Calculated work function, surface energy and density of states near the Fermi level of films with (100) faces that contain indium

This step of the workflow collects the work function, surface energy and density of states near the Fermi level of 17 films with (100) faces that contain indium, each calculated with r2SCAN using VASP.

```
crystal,crystal structure,film,work function (eV),surface energy (J/m²),DOS within 0.2 eV of the Fermi level (states/eV per atom)
LaInO(100),P4/nmm,10.1 Å,2.234,0.6,0.21
La2InNi2(100),P4/mbm,11.3 Å,2.576,1.1,0.77
Lu2InPd2(100),P4/mbm,11.4 Å,3.350,1.4,0.54
V2In(100),I4/mmm,7.9 Å,3.568,2.2,1.13
Nb8In(100),I4/mmm,19.7 Å,3.863,2.6,1.02
Ti2In5(100),P4/mbm,5.0 Å,3.948,1.2,1.32
In(100),I4/mmm,11.5 Å,3.953,0.5,0.51
InSnBi(100),I4mm,3.6 Å,4.042,0.3,0.53
Cr2In(100),I4/mmm,9.0 Å,4.052,1.9,0.64
In2Ag(100),I4/mcm,13.6 Å,4.105,0.7,0.43
In4CuAg(100),I422,6.8 Å,4.247,0.5,0.42
Hf2In5(100),P4/mbm,5.1 Å,4.264,1.0,0.66
InPd2(100),Pnma,8.4 Å,4.277,1.3,0.42
In3SbTe2(100),Immm,6.5 Å,4.393,0.5,0.54
InBiS2(100),P2_1/m,12.5 Å,4.534,0.3,0.11
GaIn2Te3(100),C2/m,6.4 Å,4.688,0.4,0.38
In3AsP2(100),I4/mmm,5.9 Å,4.748,0.8,0.71
```

The surface energy mostly follows the density of states near the Fermi level, so that a higher density of states near the Fermi level tends to come with a higher surface energy. This does not hold for InSnBi(100) and LaInO(100). Although InSnBi(100) has the higher density of states near the Fermi level of the two (0.53 states/eV per atom against 0.21 states/eV per atom), its surface energy is lower, at 0.3 J/m² against 0.6 J/m².

Likewise, In3SbTe2(100) has a higher density of states near the Fermi level than InPd2(100) (0.54 states/eV per atom and 0.42 states/eV per atom), while its surface energy is lower than that of InPd2(100) (0.5 J/m² and 1.3 J/m²). At 1.32 states/eV per atom, the density of states near the Fermi level of Ti2In5(100) is the highest in this set, while InBiS2(100) has the lowest density of states near the Fermi level, 0.11 states/eV per atom. A similar density of states near the Fermi level does not mean a similar surface energy here. The density of states near the Fermi level is 0.54 states/eV per atom for Lu2InPd2(100) and 0.53 states/eV per atom for InSnBi(100), while the surface energy is 1.4 J/m² and 0.3 J/m².